Electron affinity and band gap of films with (100) faces, calculated values

Listed in this table are 10 films with (100) faces, together with their electron affinity and band gap. All values were calculated with PBE using VASP.

```
crystal         crystal structure    film  electron affinity (eV)  band gap (eV)
ZrHfO4(100)                  Pmmn   3.6 Å                     2.5           3.68
AlGaO3(100)                  C2/m  11.9 Å                     4.0           3.07
Sr2HfSnO6(100)               I4/m   8.7 Å                     3.5           2.42
Ga3As2P(100)                 Imm2   4.0 Å                     3.7           1.66
AlGaS3(100)                  C2/m  15.1 Å                     4.6           1.59
Mg5ZnO6(100)                 C2/m   9.0 Å                     2.9           1.56
GeO2(100)                  rutile  20.1 Å                     6.7           1.52
AlGa2P3(100)                 Imm2  11.7 Å                     4.2           1.25
CsAuBr3(100)               I4/mmm  11.9 Å                     5.3           0.93
Cs2PdI2F4(100)               C2/m  13.3 Å                     5.4           0.76
```

The band gap generally decreases as the electron affinity increases. Where the electron affinity is larger, the band gap is for the most part smaller. The tendency does not hold for AlGaO3(100) and Mg5ZnO6(100). With an electron affinity of 4.0 eV, AlGaO3(100) lies above Mg5ZnO6(100) at 2.9 eV, yet the band gap of AlGaO3(100) is larger, with 3.07 eV against 1.56 eV. The band gap ranges from 0.76 eV for Cs2PdI2F4(100) to 3.68 eV for ZrHfO4(100).